**Point defects in crystals that contain cobalt, calculated density of states near the Fermi level and substitution energy**

This table gives 14 point defects in crystals that contain cobalt with their density of states near the Fermi level and substitution energy, calculated in VASP 6.6.1 with r2SCAN.

| crystal | crystal structure | defect | DOS within 0.4 eV of the Fermi level (states/eV per atom) | substitution energy (eV) |
|---|---|---|---|---|
| V3Co | Pm-3n | Pt-doped, cell of 32 atoms | 1.00 | −1.2 |
| Co | fcc | W-doped, cell of 27 atoms | 0.78 | 1.4 |
| TiCoSi | P-62m | Fe-doped, cell of 27 atoms | 0.62 | 0.5 |
| CoSi | CsCl type | Zn-doped, cell of 32 atoms | 0.54 | 3.5 |
| Hf4Co7Ge6 | Im-3m | Ti-doped, cell of 34 atoms | 0.52 | 0.4 |
| AlCo | CsCl type | Ni-doped, cell of 32 atoms | 0.49 | 0.0 |
| CoSn2 | I4/mcm | Sb-doped, cell of 24 atoms | 0.49 | 0.2 |
| CaCo2As2 | I4/mmm | Cu-doped, cell of 25 atoms | 0.47 | 0.4 |
| CoCuSn4 | P4/mmm | Fe-doped, cell of 24 atoms | 0.46 | 0.6 |
| Al7Co | P2/m | Cu-doped, cell of 32 atoms | 0.42 | −0.2 |
| CoNiSi2 | Pmc2_1 | Ga-doped, cell of 32 atoms | 0.32 | 0.7 |
| Co2NiSi6 | P-3m1 | Ge-doped, cell of 36 atoms | 0.24 | 0.8 |
| CoNiSi4 | P4/mmm | Au-doped, cell of 24 atoms | 0.16 | 2.5 |
| CoNi2Si6 | Immm | Fe-doped, cell of 36 atoms | 0.15 | 0.5 |

The density of states near the Fermi level of Pt-doped V3Co, 1.00 states/eV per atom, is the highest in the table. That of Fe-doped CoNi2Si6, 0.15 states/eV per atom, is the lowest. No clear relation between substitution energy and density of states near the Fermi level shows in this table. For the 4 crystals that contain nickel, mean density of states near the Fermi level is 0.22 states/eV per atom. For all others it is 0.58 states/eV per atom. All defects are neutral, with energies referred to atoms exchanged with the pure elements.